We calculated the density of states near the Fermi level and formation energy of 9 crystals of space group P2/m with PBE+D3(BJ), using GPAW 26.7.0, and collected the results in the table. The mean atomic mass is not a calculated result. It follows directly from the formula.

| crystal | DOS within 0.2 eV of the Fermi level (states/eV per atom) | mean atomic mass (u) | formation energy (eV/atom) |
|---|---|---|---|
| ScNbSe4 | 0.2 | 75.6 | -1.099 |
| Sc4CCl4O | 0.3 | 35.0 | -2.136 |
| ZrPtTe2Se2 | 0.3 | 116.6 | -0.647 |
| HfNbSe4 | 0.4 | 97.9 | -1.049 |
| ZrSnTe4 | 0.5 | 120.1 | -0.458 |
| NbBiP2I2 | 0.5 | 102.9 | -0.043 |
| VGaSe2S2 | 0.5 | 57.1 | -0.551 |
| NbInP2I2 | 0.5 | 87.2 | -0.143 |
| PtMoS4 | 0.6 | 69.9 | -0.436 |

Compare the density of states near the Fermi level and formation energy columns: a higher density of states near the Fermi level tends to go with a higher formation energy. Not every pair follows this. For PtMoS4 and NbBiP2I2 the density of states near the Fermi level is 0.6 states/eV per atom and 0.5 states/eV per atom, and the formation energy is -0.436 eV/atom and -0.043 eV/atom, so PtMoS4 has the higher density of states near the Fermi level but the lower formation energy.